# The minimum optical phonon frequency, elastic constant C12 and formation energy of crystals that contain strontium

This table contains 17 crystals that contain strontium together with their minimum optical phonon frequency, elastic constant C12 and formation energy. None of the values were taken from elsewhere, since I calculated all of them with PBEsol in VASP.

\begin{tabular}{lrrr}
\hline
crystal & min. optical phonon at Γ (cm⁻¹) & C12 (GPa) & formation energy (eV/atom) \\
\hline
SrAg2Se2 (P-3m1) & 50.08 & 42.9 & -0.860 \\
SrGa2Cd2 (I4/mmm) & 65.77 & 16.8 & -0.374 \\
Sr2HfPbO6 (Fm-3m) & -186.17 & 80.2 & -2.596 \\
SrCaPBr (P4/mmm) & 68.61 & 31.9 & -1.494 \\
SrHf2PbO6 (P4/mmm) & -90.68 & 85.6 & -3.053 \\
SrGaGeH (P3m1) & 118.86 & 32.9 & -0.533 \\
KSr2AsCl2 (P-6m2) & 44.55 & 22.6 & -1.694 \\
SrIF (P6\_3/mmc) & 54.08 & 39.5 & -2.913 \\
BaSrSn (half-Heusler) & 93.46 & 13.0 & -0.588 \\
Sr4GeBr4 (P-43m) & 39.16 & 19.1 & -1.501 \\
SrAgO2 (P4/mmm) & 94.18 & 115.5 & -1.584 \\
Sr2HfGeO6 (Fm-3m) & -96.05 & 107.5 & -2.968 \\
K4SrSe2I2 (P4/mmm) & -63.18 & 15.1 & -1.296 \\
SrMgGe (half-Heusler) & 169.37 & 14.7 & -0.441 \\
BaSr2Hf3O9 (P4/mmm) & 12.18 & 80.4 & -3.479 \\
SrGa2H2 (P-3m1) & 113.30 & 27.7 & -0.472 \\
SrSn2PbO6 (P4/mmm) & -90.44 & 90.1 & -1.882 \\
\hline
\end{tabular}

There is a rough trend in the table. The crystals with a higher formation energy usually have a lower elastic constant C12. For SrAg2Se2 and KSr2AsCl2, the relation is reversed. The formation energy of SrAg2Se2 is higher (−0.860 eV/atom against −1.694 eV/atom), but its elastic constant C12 is higher (42.9 GPa against 22.6 GPa). Averaged over the 6 crystals that contain oxygen, the elastic constant C12 is 93.2 GPa. For the remaining crystals the average is 25.1 GPa. A similar formation energy does not mean a similar elastic constant C12 here. SrIF and Sr2HfGeO6 have formation energies of −2.913 eV/atom and −2.968 eV/atom, but elastic constants C12 of 39.5 GPa and 107.5 GPa. The elastic constant C12 ranges from 13.0 GPa for BaSrSn to 115.5 GPa for SrAgO2. Where the table gives a negative phonon frequency, the frequency is really imaginary. I take this to mean that the structure is not stable in this form.